# Computed values for point defects in crystals that contain oxygen: maximum gap near the Fermi level and maximum atomic spin moment

For 13 point defects in crystals that contain oxygen we have calculated the maximum gap near the Fermi level and maximum atomic spin moment with HSE03, using VASP, and the results are collected in the following table. All crystal structures were first relaxed with a different method, namely PBEsol, and then used in these calculations.

```
crystal    crystal structure                                                             defect  max. gap near the Fermi level (eV)  max. spin moment of an atom (μB)
CO2                 P4_12_12                                                              25% B                                7.83                              0.15
AlGaIn2O6              P-6m2                                       In vacancy, cell of 29 atoms                                2.52                              0.35
ScGa2InO6              P-3m1                                         Zn-doped, cell of 30 atoms                                2.78                              0.31
YNbO4                   P2/c                                        Y vacancy, cell of 23 atoms                                1.96                              0.48
SiSn3O8                 Cmmm                         Sn vacancy (site 1 of 2), cell of 23 atoms                                1.08                              0.70
La2SO2                 P-3m1                                       La vacancy, cell of 29 atoms                                3.51                              0.30
ZrO2                P4_2/nmc                                         Nb-doped, cell of 24 atoms                                3.31                              0.85
SiO2                    Ima2                                                            12.5% N                                3.61                              0.57
ZnCdW2O8                  P2                                                            12.5% F                                2.87                              0.81
HfO2                P4_2/nmc  Ta-doped, −2% biaxial strain in the (001) plane, cell of 24 atoms                                4.04                              0.75
Na14Mn2O9                P-3                                         As-doped, cell of 25 atoms                                0.40                              4.13
CdSnO3                   R32                                                            16.7% N                                0.73                              0.54
Sc2Ti2O7                C2/m                                                             25% Pb                                1.98                              0.25
```

In this set of crystals, knowing the maximum atomic spin moment tells us little about the maximum gap near the Fermi level. The two show no clear connection.